### Calculated effective electron mass and effective hole mass of crystals of space group C2/m that contain nitrogen

The table lists the effective electron mass and effective hole mass of 13 crystals of space group C2/m that contain nitrogen, which I calculated with PBEsol in Quantum ESPRESSO 7.5. Only the mean atomic mass is not a calculated quantity here, since it follows from the formula.

```
crystal       electron mass (mₑ)  hole mass (mₑ)  mean atomic mass (u)
Y6Sc4GaInN12                0.22            0.40                  44.4
Sc3BiN4                     0.53            0.41                  50.0
Y2ScGaN4                    0.27            0.48                  43.6
Y5InN6                      0.25            0.50                  53.6
Y2Al4GaInN8                 0.21            0.51                  36.4
ScAl6GaN8                   0.64            0.53                  24.3
YAl3N4                      0.43            0.54                  28.2
Y2Sc2InN5                   0.36            0.56                  45.3
Y2ScAlGa4N8                 0.50            0.59                  40.0
Mg2CdC3N6                   1.05            1.01                  23.4
Ca2CdC3N6                   0.96            1.06                  26.1
CaMgC2N4                    0.67            1.06                  18.1
NaN3                        1.08            2.31                  16.3
```

The largest effective hole mass I found is that of NaN3 (2.31 mₑ). The smallest effective hole mass is that of Y6Sc4GaInN12 (0.40 mₑ). Most crystals with a larger effective hole mass also have a larger effective electron mass. This does not hold for Y2Al4GaInN8 and Sc3BiN4. With 0.51 mₑ against 0.41 mₑ, Y2Al4GaInN8 has the larger effective hole mass, yet its effective electron mass is smaller: 0.21 mₑ against 0.53 mₑ. I find a further exception in ScAl6GaN8 and Y2Sc2InN5. For ScAl6GaN8 I get an effective hole mass of 0.53 mₑ and an effective electron mass of 0.64 mₑ, whereas Y2Sc2InN5, with the larger effective hole mass of 0.56 mₑ, has an effective electron mass of 0.36 mₑ, which is smaller. For the 7 crystals that contain yttrium, the effective hole mass averages 0.51 mₑ, while the others average 1.06 mₑ.